I ran SevenNet-0 calculations in SevenNet for 9 crystals of space group C2/m that contain nitrogen, and the table collects the resulting longitudinal speed of sound and mean nearest-neighbour distance. The mean atomic mass in the table follows from the formula alone, not from any calculation.

```
crystal    longitudinal speed of sound (km/s)  mean atomic mass (u)  mean nearest-neighbour distance (Å)
Hf4CN3                                   5.46                    96                                2.264
Zr2Hf3N5                                 6.04                    79                                2.253
Zr2HfN3                                  6.59                    67                                2.271
TaNb3C2N2                                6.65                    64                                2.196
Zr3HfN4                                  6.75                    64                                2.269
YAl2InN4                                 7.21                    39                                2.128
Zr4CN3                                   7.47                    52                                2.306
Sc5InN6                                  8.08                    35                                2.246
Ti4CN3                                   9.62                    31                                2.124
```

I see a general tendency for the longitudinal speed of sound to be lower when the mean atomic mass is higher. It is a tendency, not a law. The rule does not hold for Zr4CN3 compared with YAl2InN4. Its mean atomic mass is higher (52 u versus 39 u), but its longitudinal speed of sound is higher (7.47 km/s versus 7.21 km/s). The 4 crystals that contain hafnium have a mean longitudinal speed of sound of 6.21 km/s, the others one of 7.81 km/s.